# The mean nearest-neighbour distance and bulk modulus of crystals that contain magnesium from calculation

Each row of the table is one of 13 crystals that contain magnesium. The columns give the mean nearest-neighbour distance and bulk modulus. All entries were obtained with r2SCAN in GPAW.

| crystal | mean nearest-neighbour distance (Å) | bulk modulus (GPa) |
|---|---|---|
| LiMgPd2 (Heusler) | 2.660 | 92 |
| MgSiP2 (I-42d) | 2.328 | 79 |
| MgSe (rock salt) | 2.737 | 67 |
| MgS (zinc blende) | 2.452 | 60 |
| Mg2AlCuSe4 (I-42m) | 2.452 | 59 |
| MgZnSe2 (P-6m2) | 2.508 | 56 |
| Mg4Se3S (P-43m) | 2.512 | 52 |
| LiMgAs (half-Heusler) | 2.674 | 50 |
| Mg3ZnTeSe2S (Amm2) | 2.530 | 50 |
| CaMgGe (half-Heusler) | 2.931 | 45 |
| LiMg (P4/mmm) | 2.979 | 26 |
| CsKMgSe2 (P-4m2) | 2.999 | 26 |
| CsKMgTe2 (P-4m2) | 3.207 | 21 |

In most pairs of crystals, the one with the higher bulk modulus has the smaller mean nearest-neighbour distance. An exception appears with LiMgPd2 and Mg2AlCuSe4. With 92 GPa, LiMgPd2 has the higher bulk modulus, while Mg2AlCuSe4 has 59 GPa. The mean nearest-neighbour distance of LiMgPd2, 2.660 Å, is larger than the 2.452 Å of Mg2AlCuSe4. The tendency also fails for MgSe relative to Mg4Se3S. Here MgSe is the crystal with the higher bulk modulus, 67 GPa as opposed to 52 GPa. Its mean nearest-neighbour distance, however, is larger than that of Mg4Se3S, with 2.737 Å as opposed to 2.512 Å. LiMgPd2 has the highest bulk modulus of the table, 92 GPa. CsKMgTe2 has the lowest, 21 GPa.